## Table of mean nearest-neighbour distance and band gap for crystals that contain sulfur

VASP was used with PBE to calculate the mean nearest-neighbour distance and band gap of the 8 crystals that contain sulfur tabulated below. Unlike the other columns, the mean atomic mass comes straight from the composition and involves no calculation of the crystal.

```
crystal     structure  mean atomic mass (u)  mean nearest-neighbour distance (Å)  band gap (eV)
BaVS3        P6_3/mmc                    57                               2.5734            0.0
LiCu3Ru2S6       C2/m                    49                               2.2232            0.0
V2S5             Pmmn                    37                               2.1412            0.6
YTaPb2S6         C2/m                    88                               2.5700            0.7
Sc2GaInS6          R3                    47                               2.5177            0.9
Zn3Be2SeS4        R3m                    42                               2.2225            2.0
LiAl5S8         F-43m                    28                               2.3328            2.2
MgSO4             I-4                    20                               1.5594            5.5
```

In most cases, the entries with a higher mean atomic mass are those with a smaller band gap. YTaPb2S6 and LiCu3Ru2S6 go against this tendency. The mean atomic mass of YTaPb2S6 is higher (88 u compared with 49 u), but its band gap, at 0.7 eV, is larger than the 0.0 eV of LiCu3Ru2S6. Sc2GaInS6 and V2S5 also run against the trend. At 47 u, the mean atomic mass of Sc2GaInS6 is higher than that of V2S5, which is 37 u. Even so, Sc2GaInS6 has the larger band gap: 0.9 eV, compared with 0.6 eV for V2S5.